For a first look at films that contain aluminium, the table shows the surface energy and mean nearest-neighbour distance of 11 of them, as calculated with PET-OMat-S in UPET 0.3.1.

```
crystal	crystal structure	film	surface energy (J/m²)	mean nearest-neighbour distance (Å)
AlWN2(11-20)	P3m1	7.4 Å	1.55	1.892
YScAlN3(100)	C2/m	14.4 Å	1.90	2.061
Al3AsPN(11-20)	P3m1	7.3 Å	0.33	2.119
Zr2AlC(11-20)	P6_3/mmc	6.5 Å	1.73	2.297
AlFe(110)	CsCl type	10.1 Å	1.86	2.471
AlCu(10-10)	R-3m	5.6 Å	1.11	2.500
Al2Cu(101)	I4/mcm	7.5 Å	1.06	2.506
Al3Cu(010)	C2/m	7.0 Å	0.99	2.630
Al5W(10-10)	P6_322	4.2 Å	1.90	2.634
AlAg(11-20)	R-3m	7.3 Å	0.82	2.759
Ti2AlGa(110)	P4/mmm	8.0 Å	1.48	2.766
```

The mean nearest-neighbour distance does not follow the surface energy in any clear way for these crystals.